## Crystals of four elements: bulk modulus, volume per atom and shear modulus from calculation

For each of 12 crystals of four elements, the following table gives the bulk modulus, volume per atom and shear modulus as calculated with PET-MAD-S 1.6 in UPET.

| crystal | bulk modulus (GPa) | volume per atom (Å³) | shear modulus (GPa) |
|---|---|---|---|
| GaInTlSb3 (Imm2) | 43.28 | 33.706 | 20.8 |
| AlIn3Sb2P2 (Cm) | 54.45 | 28.637 | 26.7 |
| AlGaIn4As6 (C222) | 58.60 | 26.460 | 30.0 |
| Ga5Sb2AsP2 (Pm) | 61.47 | 24.011 | 38.4 |
| Al6SbAs2P3 (C2) | 68.42 | 22.691 | 40.8 |
| Ga2In2As3N (Pm) | 71.42 | 21.982 | 34.2 |
| ScZr5VTe2 (Amm2) | 97.77 | 21.686 | 46.0 |
| NaYCu5Ir5 (Cmm2) | 155.60 | 15.612 | 58.5 |
| TaWMo4P6 (Pmm2) | 196.91 | 14.665 | 125.6 |
| LaScInN3 (I4mm) | 135.43 | 14.471 | 68.6 |
| AlB2PN2 (Imm2) | 122.97 | 12.821 | 57.1 |
| Li2WPbO6 (P4/m) | 134.74 | 12.002 | 58.2 |

Moving to entries with a higher bulk modulus, one usually finds that the shear modulus is higher as well. One deviation concerns Ga2In2As3N and Ga5Sb2AsP2, where the bulk modulus is higher for Ga2In2As3N (71.42 GPa, compared with 61.47 GPa for Ga5Sb2AsP2) but the shear modulus of Ga2In2As3N (34.2 GPa) is lower than that of Ga5Sb2AsP2 (38.4 GPa). Among these crystals, TaWMo4P6 has the highest shear modulus, 125.6 GPa, and GaInTlSb3 the lowest shear modulus, 20.8 GPa.

Some of these crystals exist only on paper, and calculations of this kind cannot show whether all of them can be made.